**Crystals of space group P3m1: transverse speed of sound and estimated Vickers hardness**

We run GFN1-xTB calculations in tblite on 12 crystals of space group P3m1 and collect their transverse speed of sound and estimated Vickers hardness in the table below.

| crystal | transverse speed of sound (km/s) | estimated Vickers hardness (GPa) |
|---|---|---|
| Al4As3P | 2.9 | 4.5 |
| AlGa3SbP3 | 2.6 | 4.1 |
| Si2Ge3Sn | 2.6 | 4.6 |
| Al6AsP5 | 3.8 | 5.4 |
| Si5GeSn2 | 2.7 | 4.2 |
| AlGa3In2P6 | 3.0 | 5.1 |
| Al2InP3 | 3.2 | 4.7 |
| Al3As2P | 3.0 | 4.7 |
| Si3Ge2SnC2 | 3.0 | 5.8 |
| Si7Ge5 | 3.4 | 5.8 |
| Ge3C | 2.5 | 4.8 |
| Ge5Sn2C | 1.6 | 2.2 |

If we scan the transverse speed of sound column, Al6AsP5 comes out on top and Ge5Sn2C ends up at the bottom. When the transverse speed of sound goes up, the estimated Vickers hardness mostly goes up with it. Not every pair follows it. Al4As3P has a transverse speed of sound of 2.9 km/s and Ge3C one of 2.5 km/s, but the estimated Vickers hardness of Al4As3P is 4.5 GPa, which is lower than the 4.8 GPa of Ge3C. Among these crystals, 3 contain carbon. Their transverse speed of sound averages 2.4 km/s, compared with 3.0 km/s for the others.